# Table of formation energies, crystals of four elements

The table below lists the formation energies of 9 crystals of four elements, calculated with LDA in SIESTA 5.4.2. The mean atomic mass is not a product of the calculations. It is fixed by the chemical formula.

| crystal | mean atomic mass (u) | formation energy (eV/atom) |
|---|---|---|
| Bi3SbTe4S2 (Cm) | 132 | −0.28 |
| Zn3Cd3Te5S (Cm) | 100 | −0.32 |
| Ga2In4Sb3As3 (Pmn2_1) | 99 | −0.14 |
| HfVSiGe (Pmm2) | 83 | −0.35 |
| Cu2HgSiS4 (Pmn2_1) | 61 | −0.55 |
| Sr2HfSnO6 (P4/mmm) | 57 | −3.20 |
| Cu2ZnSnS4 (Ama2) | 55 | −0.46 |
| Ti3Co3SiGe2 (P-6) | 55 | −0.76 |
| BeAlGaO4 (P2_1/m) | 24 | −2.78 |

A higher formation energy generally goes together with a higher mean atomic mass in this table. The tendency does not hold for Cu2ZnSnS4 and Sr2HfSnO6. Although the formation energy of Cu2ZnSnS4 is higher (−0.46 eV/atom, compared with −3.20 eV/atom), its mean atomic mass of 55 u is lower than the 57 u of Sr2HfSnO6.

Of the crystals in the table, Ga2In4Sb3As3 has the highest formation energy (−0.14 eV/atom) and Sr2HfSnO6 the lowest (−3.20 eV/atom). Taking the 4 crystals that contain sulfur as a group gives a mean formation energy of −0.40 eV/atom, compared with −1.45 eV/atom for the rest of the table.